The table below gives the densities of states near the Fermi level of 12 crystals that contain indium, calculated with PBE+D4 in CP2K. Keep in mind that the structures were not relaxed with the same method: the relaxation was done with PBEsol. Do not confuse the mean atomic mass with the calculated values. It is taken from the formula.

```
crystal             DOS within 0.2 eV of the Fermi level (states/eV per atom)  mean atomic mass (u)
GaInAsN (Pm)                                                            0.104                    68
InBSbN (R3m)                                                            0.125                    65
GaIn2AsN2 (Imm2)                                                        0.163                    67
In2AsN (P3m1)                                                           0.193                    80
InAg4 (P-6m2)                                                           0.245                   109
AlInTeC (R3m)                                                           0.270                    70
InCu4 (P-6m2)                                                           0.280                    74
InAu4 (P-6m2)                                                           0.281                   181
In5Te3S2 (I4/mmm)                                                       0.385                   102
GaInSb2 (Cm)                                                            0.386                   107
In2SbN (R3m)                                                            0.419                    91
Lu6ZnInC2 (P4/mmm)                                                      0.679                   125
```

If we sort the table by density of states near the Fermi level, Lu6ZnInC2 comes out on top with 0.679 states/eV per atom and GaInAsN at the bottom with 0.104 states/eV per atom. In most cases, going to a crystal with a higher mean atomic mass also brings a higher density of states near the Fermi level. InAg4 and In2SbN run against this: InAg4 has the higher mean atomic mass (109 u against 91 u), yet its density of states near the Fermi level is lower (0.245 states/eV per atom against 0.419 states/eV per atom). If we split the table, the 3 crystals that contain arsenic average 0.153 states/eV per atom in density of states near the Fermi level, and the rest average 0.341 states/eV per atom.